The values in the table are computed ones: the minimum direct gap, electron affinity and ionisation energy of 10 films with (11-20) faces, from PW91 runs in SIESTA. We did not relax the structures with the same method. They had been relaxed with PBE before these calculations.

```
crystal            crystal structure                   film  minimum direct gap (eV)  electron affinity (eV)  ionisation energy (eV)
NaHClF(11-20)                    R3m                  4.1 Å                     5.65                   1.734                   7.365
MgZn2SeS2(11-20)                P3m1                  7.9 Å                     2.71                   3.317                   6.027
GaInP2(11-20)                    R3m                  6.1 Å                     0.78                   4.587                   5.214
AlBN2(11-20)                    P3m1                  7.2 Å                     2.52                   2.508                   4.980
AlGaAsN(11-20)                  P3m1                  7.2 Å                     0.55                   4.422                   4.965
Si5Ge(11-20)                    P3m1        7.8 Å, H-capped                     1.26                   3.507                   4.770
Al2BAs3(11-20)                  P3m1                  5.8 Å                     0.21                   4.261                   4.467
Sn4PbTe2S3(11-20)                R3m                  6.5 Å                     0.67                   3.797                   4.367
Sc3AlN4(11-20)                  R-3m                  6.3 Å                     1.50                   2.400                   3.546
Sc3Al2BN6(11-20)                   –  9 Å, B at the surface                     1.19                   2.720                   3.509
```

- Sorted from the largest electron affinity to the smallest electron affinity, the list starts with GaInP2(11-20) at 4.587 eV and ends with NaHClF(11-20) at 1.734 eV.
- A smaller minimum direct gap is usually found in the crystals with a larger electron affinity, although not in every case.
- The tendency does not hold for MgZn2SeS2(11-20) and Sc3AlN4(11-20). The electron affinity of MgZn2SeS2(11-20) is larger, 3.317 eV compared with 2.400 eV, but its minimum direct gap, 2.71 eV, is larger than that of Sc3AlN4(11-20), 1.50 eV.